## Elastic constant C12 and lattice parameter a of crystals with the rock-salt structure

Calculations with PET-OMat-S in UPET gave the elastic constant C12 and lattice parameter a of 13 crystals with the rock-salt structure shown in the table. Unlike the other columns, mean atomic mass does not come from the calculations but from the formula.

```
crystal  C12 (GPa)  a (Å)  mean atomic mass (u)
HfC            104   4.64                  95.3
ScTe            23   5.90                  86.3
GaAs            21   5.39                  72.3
ZrSi            32   5.40                  59.7
ZrO             82   4.60                  53.6
RbF             12   5.74                  52.2
SrO             46   5.20                  51.8
ZrC            102   4.71                  51.6
NiS             62   4.73                  45.4
CuH            142   3.90                  32.3
TiN            152   4.25                  30.9
TiC            120   4.34                  29.9
CaO             60   4.84                  28.0
```

The largest value of elastic constant C12 belongs to TiN (152 GPa), the smallest to RbF (12 GPa). In most cases, the larger the lattice parameter a, the lower the elastic constant C12. HfC and ZrO do not follow this tendency. The lattice parameter a of HfC is larger (4.64 Å vs. 4.60 Å), yet its elastic constant C12 is higher than that of ZrO (104 GPa vs. 82 GPa).